## Density and volume per atom of crystals of space group C2: calculated values

Below are calculated values of density and volume per atom for 8 crystals of space group C2. All calculations used PBE in the unnamed plane-wave code.

```
crystal     density (g/cm³)  volume per atom (Å³)
ScInGe2O7               4.8                13.153
Au9HgSn2               15.8                19.346
Au4N3Cl3                7.9                19.595
Al2AsP                  3.0                22.138
Ga2AsP                  4.6                22.225
Sn3Se2O4                4.1                25.798
In2AsP                  5.0                27.998
Hg4GeSnSe8              6.6                29.167
```

The extremes of density are 15.8 g/cm³ for Au9HgSn2 and 3.0 g/cm³ for Al2AsP. No clear relation between the volume per atom and the density is apparent in these data. Density (g/cm³) = 1.6605 × mean atomic mass (u) / volume per atom (Å³). The volume per atom of Au9HgSn2, 19.346 Å³, is close to that of Au4N3Cl3, 19.595 Å³. Their densities differ clearly: 15.8 g/cm³ against 7.9 g/cm³. The density increases steadily down the group in the series Al2AsP 3.0 g/cm³, Ga2AsP 4.6 g/cm³, In2AsP 5.0 g/cm³.